For 10 crystals that contain nickel, degree of spin polarisation near the Fermi level, maximum atomic spin moment and density of states near the Fermi level were calculated with PBE, using FLEUR. The table gives the results. The crystal structures were relaxed beforehand with PBEsol. The formula alone gives the mean atomic mass. It is not an output of the calculations.

| crystal | mean atomic mass (u) | degree of spin polarisation (%) | max. spin moment of an atom (μB) | DOS within 0.2 eV of the Fermi level (states/eV per atom) |
|---|---|---|---|---|
| MnCoNi2B2 (Fmm2) | 42 | 5 | 1.8 | 0.8 |
| MnFe4Ni5 (P2/m) | 57 | 10 | 2.6 | 0.8 |
| Co2Ni2SiGe (P-6m2) | 56 | 15 | 0.3 | 0.7 |
| Mn3NiO (P4/mmm) | 48 | 31 | 3.0 | 1.1 |
| AlNi3 (P-6m2) | 51 | 36 | 0.4 | 1.2 |
| Fe2CoNi5 (P4/mmm) | 58 | 50 | 2.8 | 0.6 |
| FeNi6Pt (P4/mmm) | 75 | 62 | 2.8 | 1.2 |
| Fe3Ni2 (R-3m) | 57 | 64 | 2.6 | 1.1 |
| Co3Ni3Pd (R3) | 66 | 71 | 1.8 | 1.0 |
| Ni2Pt (CdI2 type) | 104 | 74 | 0.8 | 1.5 |

Crystals with a higher degree of spin polarisation near the Fermi level mostly have a higher mean atomic mass as well. The tendency does not always hold. For AlNi3, the degree of spin polarisation near the Fermi level is higher than for MnFe4Ni5 (36 % against 10 %), and still its mean atomic mass is lower (51 u against 57 u). Of the crystals listed, 3 contain manganese. For them the degree of spin polarisation near the Fermi level averages 15 %. The remaining crystals average 53 %. The degree of spin polarisation near the Fermi level ranges from 5 % for MnCoNi2B2 to 74 % for Ni2Pt.